Computed volume per atom, Poisson's ratio and transverse speed of sound of crystals of space group P-3m1

The volume per atom, Poisson's ratio and transverse speed of sound of 14 crystals of space group P-3m1 were calculated with PET-OMat-S+D3(BJ) in UPET and are gathered in the table that follows.

```
crystal     volume per atom (Å³)  Poisson's ratio  transverse speed of sound (km/s)
Cs2V2I3Br3                35.246             0.32                               1.2
Mg3Bi2                    27.241             0.35                               1.6
K3Cr2AgO8                 15.987             0.34                               1.9
Mg3Sb2                    25.255             0.32                               2.2
K3LiCr2O8                 14.844             0.32                               2.3
Na2PdC2                   17.550             0.31                               2.5
K3Cr2CuO8                 14.632             0.31                               2.6
Mg3As2                    20.511             0.30                               2.8
CaMg2Se3                  21.658             0.22                               3.2
YIn5N6                    13.024             0.25                               3.4
Mg3P2                     18.726             0.29                               3.7
Y2InN3                    13.791             0.26                               3.8
CaMg2S3                   18.769             0.23                               4.3
YSc2N3                    12.254             0.19                               5.4
```

The Poisson's ratio ranges from 0.19 for YSc2N3 to 0.35 for Mg3Bi2. There is a broad tendency for the Poisson's ratio to move opposite to the transverse speed of sound, so that a higher transverse speed of sound mostly comes with a lower Poisson's ratio. Compare Y2InN3 with CaMg2Se3. The former has the higher transverse speed of sound, 3.8 km/s against 3.2 km/s, but its Poisson's ratio is higher, 0.26 against 0.22. K3Cr2AgO8 is also an exception when set beside Cs2V2I3Br3, because its transverse speed of sound of 1.9 km/s is higher than the 1.2 km/s of Cs2V2I3Br3 while its Poisson's ratio of 0.34 is higher than the 0.32 of Cs2V2I3Br3. Going down the group, the Poisson's ratio rises without interruption, as the series Mg3P2 0.29, Mg3As2 0.30, Mg3Sb2 0.32, Mg3Bi2 0.35 shows.